### Values of band gap and effective electron mass in a set of crystals of four elements

All entries in the table come from PBE calculations in GPAW 26.7.0 with local orbitals and give the band gap and effective electron mass of 16 crystals of four elements.

```
crystal      structure  band gap (eV)  electron mass (mₑ)
NaHgAsS3            Cc          1.701               0.585
TiSiCO6             P2          3.510               2.429
Zn2Cd2Se3S        Fmm2          0.820               0.085
Zn2Cd2Te3Se       Pmm2          0.628               0.063
MgTi2GeO6           R3          1.683               2.461
ScAgTeS             P1          1.171               0.922
AlAgSeS             Cc          1.442               0.168
Mg5Cd5Se8S2         Cm          1.205               0.139
MgZn2CdO4           Pm          0.716               0.162
SiSnCO6             P2          2.521               1.030
Si2GeSnO8           C2          3.312               0.714
Mg2Cd3TeSe4         Cm          1.026               0.113
MgZn5Cd2Se8       P3m1          0.872               0.092
TiSnPb2O6         Amm2          1.970               0.443
MgCdSeS             Cm          1.619               0.167
Ca2GaCuSe4       I-42m          0.755               0.179
```

Of all entries, MgTi2GeO6 has the largest effective electron mass, at 2.461 mₑ, and Zn2Cd2Te3Se the smallest effective electron mass, at 0.063 mₑ. Crystals with a larger effective electron mass tend to have a larger band gap as well. The trend does not hold for MgTi2GeO6 and Si2GeSnO8, among others: MgTi2GeO6 has the larger effective electron mass of the two (2.461 mₑ against 0.714 mₑ) but a smaller band gap (1.683 eV against 3.312 eV).

Band gaps from PBE are typically underestimated relative to measurement.